Below are 11 crystals of two elements. Their Fermi velocity and net spin moment per atom come from calculations with PBEsol in VASP.

```
crystal	structure	mean Fermi velocity (×10⁵ m/s)	net moment per atom (μB)
Al3Mo	Cu3Au type	3.908	0.19
NiAg	P3m1	2.511	0.26
CoIr2	CdI2 type	4.595	0.52
FeSi	P6_3/mmc	2.674	0.65
MnNi3	P4/mmm	1.901	0.74
VAu3	Cu3Au type	2.882	0.85
Co3Ir	Cmmm	3.014	1.19
Co3Pd	Pmmm	2.951	1.37
FePd	P3m1	2.777	1.56
GdBi	rock salt	4.272	3.49
GdZn	CsCl type	3.403	3.74
```

Looking at the net spin moment per atom and the Fermi velocity together, we find no clear relation between them. In the table, the Fermi velocity ranges from 1.901 ×10⁵ m/s for MnNi3 to 4.595 ×10⁵ m/s for CoIr2. So CoIr2 has the highest Fermi velocity and MnNi3 the lowest Fermi velocity.